Listed are 7 point defects in crystals that contain titanium with their distance to the site's neighbours and density of states near the Fermi level, as calculated by BEEF-vdW in VASP.

| crystal | crystal structure | defect | mean distance to neighbours (Å) | DOS within 0.4 eV of the Fermi level (states/eV per atom) |
|---|---|---|---|---|
| TiB2 | P6/mmm | 6.25% Nb | 2.40 | 0.169 |
| Ti | hcp | Cd-doped, cell of 36 atoms | 2.94 | 1.325 |
| TiTaAl2 | P4/mmm | Zn-doped, cell of 32 atoms | 2.85 | 0.641 |
| TiNb2Mo3 | P4/mmm | Ta-doped, cell of 24 atoms | 2.79 | 1.096 |
| Ti3AlC | Pm-3m | Zr-doped, cell of 40 atoms | 2.20 | 0.711 |
| TiAlCu2 | Heusler | Ga-doped, cell of 32 atoms | 2.64 | 0.509 |
| Ti3In | P6_3/mmc | Hf-doped, cell of 24 atoms | 2.99 | 1.301 |

The density of states near the Fermi level and the distance to the site's neighbours tend to rise together, with a higher density of states near the Fermi level usually accompanied by a larger distance to the site's neighbours. The tendency does not hold for Zr-doped Ti3AlC compared with Ga-doped TiAlCu2. With density of states near the Fermi level values of 0.711 states/eV per atom and 0.509 states/eV per atom, their distances to the site's neighbours are 2.20 Å and 2.64 Å, so the distance to the site's neighbours of Zr-doped Ti3AlC is smaller. Values of the distance to the site's neighbours range from 2.20 Å for Zr-doped Ti3AlC to 2.99 Å for Hf-doped Ti3In.